Calculated Debye temperature and bulk modulus across crystals of space group Cm that contain phosphorus

Calculations with PET-MAD-S 1.6 in UPET supplied the Debye temperature and bulk modulus shown here for 11 crystals of space group Cm that contain phosphorus. The mean atomic mass needs no calculation beyond the formula itself.

| crystal | elastic Debye temperature (K) | mean atomic mass (u) | bulk modulus (GPa) |
|---|---|---|---|
| Ga6As3P2N | 380 | 60 | 78.8 |
| Al5In2AsP6 | 410 | 45 | 72.6 |
| AlGa2In3P6 | 356 | 58 | 71.8 |
| AlInP2 | 373 | 51 | 71.4 |
| Al4SbAsP2 | 396 | 46 | 66.7 |
| Al5Sb2P3 | 390 | 47 | 65.8 |
| Ga4SbAsP2 | 336 | 67 | 64.9 |
| GaIn2AsP2 | 303 | 73 | 64.8 |
| Ga7Sb3P4 | 330 | 70 | 62.6 |
| Al2In3Sb2P3 | 284 | 73 | 58.6 |
| In4SbAsP2 | 239 | 90 | 55.7 |

In general, a higher bulk modulus goes with a higher Debye temperature in this table. Consider AlGa2In3P6 and Al5Sb2P3. Although the bulk modulus of AlGa2In3P6 is higher (71.8 GPa against 65.8 GPa), its Debye temperature is lower: 356 K against 390 K. Values of bulk modulus range from 55.7 GPa for In4SbAsP2 up to 78.8 GPa for Ga6As3P2N. Whether every one of these crystals can be made is not shown by calculations like these, and some exist only on paper.